We begin with a table of 14 crystals of space group C2/c and their effective electron mass, volume per atom, effective hole mass and band gap. The values come from calculations with PBEsol, carried out in VASP 6.6.1.

| crystal | electron mass (mₑ) | volume per atom (Å³) | hole mass (mₑ) | band gap (eV) |
|---|---|---|---|---|
| NaGaGe2O6 | 0.319 | 11.5 | 3.71 | 2.829 |
| Ge2SnO6 | 0.325 | 13.4 | 2.76 | 2.236 |
| CaGe2O5 | 0.337 | 11.4 | 2.58 | 2.686 |
| Sn2TeO5 | 0.423 | 14.2 | 0.99 | 1.171 |
| KAgSiO3 | 0.426 | 14.1 | 1.17 | 1.576 |
| ScGaO3 | 0.452 | 12.5 | 2.44 | 2.761 |
| Si2GeO6 | 0.496 | 11.0 | 2.29 | 3.633 |
| KSbO2 | 0.651 | 18.6 | 1.98 | 1.820 |
| Hf2N2O | 0.691 | 12.2 | 0.68 | 1.999 |
| ScCuSi2O6 | 0.773 | 13.9 | 2.83 | 2.740 |
| Na2GeO2 | 0.806 | 16.8 | 3.48 | 1.547 |
| Na3BS3 | 1.437 | 20.3 | 1.81 | 2.474 |
| MnCrCdO4 | 1.648 | 11.4 | 2.12 | 0.561 |
| ThTi2O6 | 2.791 | 12.0 | 2.28 | 3.206 |

The effective electron mass ranges from 0.319 mₑ for NaGaGe2O6 to 2.791 mₑ for ThTi2O6. For these crystals the effective electron mass does not follow the effective hole mass in any clear way. The effective hole mass is almost the same for Si2GeO6 and ThTi2O6, at 2.29 mₑ and 2.28 mₑ. Their effective electron masses, 0.496 mₑ and 2.791 mₑ, differ clearly. As a rule, PBEsol underestimates band gaps compared with measurement. The calculations describe each crystal as if it existed, but they do not show that it can be made, and some of these crystals exist only on paper.